**Table of calculated mean nearest-neighbour distance, electron affinity and band gap: films that contain nitrogen**

The table lists the mean nearest-neighbour distance, electron affinity and band gap of 16 films that contain nitrogen, calculated with PBE in the unnamed plane-wave code.

| crystal | crystal structure | film | mean nearest-neighbour distance (Å) | electron affinity (eV) | band gap (eV) |
|---|---|---|---|---|---|
| BN(11-20) | wurtzite | 12.8 Å | 1.527 | 2.673 | 4.032 |
| LiSiNO(100) | Pca2_1 | 13.1 Å | 1.709 | 2.374 | 3.587 |
| AlN(11-20) | wurtzite | 6.3 Å | 1.829 | 3.062 | 2.763 |
| Si2N2O(010) | Cmc2_1 | 5.5 Å | 1.640 | 3.748 | 2.608 |
| AlBPN(11-20) | P3m1 | 9.5 Å | 1.722 | 3.441 | 1.606 |
| Al3AsN2(100) | Imm2 | 9.9 Å | 1.971 | 3.804 | 1.353 |
| ScInN2(11-20) | P3m1 | 7.1 Å | 2.069 | 3.275 | 1.320 |
| YScInN3(010) | Imm2 | 9.5 Å | 2.276 | 2.602 | 1.277 |
| MgGeN2(11-20) | P3m1 | 6.5 Å | 1.862 | 4.026 | 1.043 |
| Al2PN(11-20) | P3m1 | 10.5 Å | 1.990 | 4.057 | 0.970 |
| YSc2N3(001) | Cmcm | 4.7 Å | 2.140 | 2.393 | 0.727 |
| GaIn2As2N(100) | Imm2 | 7.8 Å | 2.204 | 4.184 | 0.724 |
| AlGaIn3As3N2(010) | Cm | 5.8 Å | 2.169 | 4.370 | 0.586 |
| Y3In2N5(11-20) | R-3m | 6.9 Å | 2.219 | 3.078 | 0.519 |
| Y2ScInN4(100) | I4/mmm | 9.5 Å | 2.272 | 3.041 | 0.390 |
| Y2Sc3N5(110) | I4/mmm | 7.1 Å | 2.239 | 2.972 | 0.243 |

Ranking the crystals by mean nearest-neighbour distance and by band gap gives broadly opposite orders, with a larger mean nearest-neighbour distance usually meaning a smaller band gap. Counter to this tendency, the band gap of YScInN3(010) (1.277 eV) is larger than that of AlGaIn3As3N2(010) (0.586 eV), even though the mean nearest-neighbour distance of YScInN3(010) is larger (2.276 Å vs 2.169 Å). LiSiNO(100) and AlBPN(11-20) have nearly the same mean nearest-neighbour distance (1.709 Å and 1.722 Å) but clearly different values of the band gap (3.587 eV and 1.606 eV). Among the 5 crystals that contain yttrium, the mean band gap is 0.631 eV, against 1.872 eV for all other entries. The band gap ranges from 0.243 eV for Y2Sc3N5(110) to 4.032 eV for BN(11-20).